# Minimum direct gaps of crystals that contain nitrogen

The table lists minimum direct gaps for 6 crystals that contain nitrogen, calculated with GLLB-SC in GPAW 26.7.0. The crystal structures had been relaxed with r2SCAN before these calculations. Mean atomic mass comes from the formula, not from the calculations.

| crystal | structure | minimum direct gap (eV) | mean atomic mass (u) |
|---|---|---|---|
| AlBN2 | Pmc2_1 | 7.0 | 16.5 |
| ScN | P6_3/mmc | 2.6 | 29.5 |
| Ca2HgC3N6 | C2/m | 3.1 | 33.4 |
| NaNbN2 | R-3m | 2.7 | 36.0 |
| Sc2InN3 | I4/mmm | 2.1 | 41.1 |
| Ba2CdN2 | I4/mmm | 1.6 | 83.0 |

The minimum direct gap ranges from 1.6 eV for Ba2CdN2 to 7.0 eV for AlBN2. As a rule, the entries with larger minimum direct gaps show lower mean atomic masses. Compare Ca2HgC3N6 with ScN: minimum direct gap 3.1 eV and 2.6 eV, mean atomic mass 33.4 u and 29.5 u. Here the larger minimum direct gap comes with the higher mean atomic mass.